### Crystals of three elements: Young's modulus, formation energy and mean nearest-neighbour distance

Each row of the table is one of 7 crystals of three elements, and the columns give the Young's modulus, formation energy and mean nearest-neighbour distance. All values come from calculations with PBE, run in the unnamed plane-wave code.

| crystal | Young's modulus (GPa) | formation energy (eV/atom) | mean nearest-neighbour distance (Å) |
|---|---|---|---|
| Zr2HfN3 (P2/m) | 372.82 | −1.7092 | 2.2739 |
| Zr3Hf2N5 (R-3m) | 382.12 | −1.7072 | 2.2756 |
| PdPt5Si3 (C2) | 177.19 | −0.7093 | 2.4827 |
| CoIrSi2 (P2_1) | 223.08 | −0.5613 | 2.3734 |
| Ta3Mo2C5 (Immm) | 486.33 | −0.3529 | 2.2113 |
| Ta2NbGe6 (C222) | 257.90 | −0.2635 | 2.6856 |
| Cu2AgSn (P4/mmm) | 64.54 | 0.0781 | 2.7889 |

Ta3Mo2C5 has the highest Young's modulus in this set, 486.33 GPa, while Cu2AgSn has the lowest, 64.54 GPa. In most cases, a crystal whose mean nearest-neighbour distance is larger has a Young's modulus that is lower, although there are exceptions. Zr3Hf2N5 and Zr2HfN3 go against this tendency. The mean nearest-neighbour distance of Zr3Hf2N5 (2.2756 Å) is larger than that of Zr2HfN3 (2.2739 Å), yet its Young's modulus (382.12 GPa) is higher than the Young's modulus of Zr2HfN3 (372.82 GPa).